Calculated electron affinity and ionisation energy for films with (100) faces

I calculated the electron affinity and ionisation energy of 7 films with (100) faces with RPBE, using VASP, and the table lists the results. The structures used here had been relaxed beforehand with PBEsol, not with the method of the calculations themselves.

| crystal | crystal structure | film | electron affinity (eV) | ionisation energy (eV) |
|---|---|---|---|---|
| BaIF(100) | P4/nmm | 9.2 Å | 1.5 | 5.1 |
| ZrO2(100) | Pca2_1 | 5.3 Å | 3.3 | 7.2 |
| SiGeSn(100) | Ima2 | 6.2 Å, H-capped | 3.3 | 4.6 |
| Zn2HgSe3(100) | Imm2 | 8.2 Å | 4.0 | 5.5 |
| CdHgS2(100) | Pmn2_1 | 8.3 Å | 4.3 | 5.8 |
| ZnCdF4(100) | Cmmm | 13.9 Å | 5.5 | 8.2 |
| TiO2(100) | P4_2/mnm | 6.9 Å | 5.5 | 7.6 |

On the whole, the ionisation energy is higher where the electron affinity is larger. The tendency does not hold for Zn2HgSe3(100) and ZrO2(100): with 4.0 eV the electron affinity of Zn2HgSe3(100) is larger than the 3.3 eV of ZrO2(100), while the ionisation energy of Zn2HgSe3(100), 5.5 eV, is lower than that of ZrO2(100), 7.2 eV.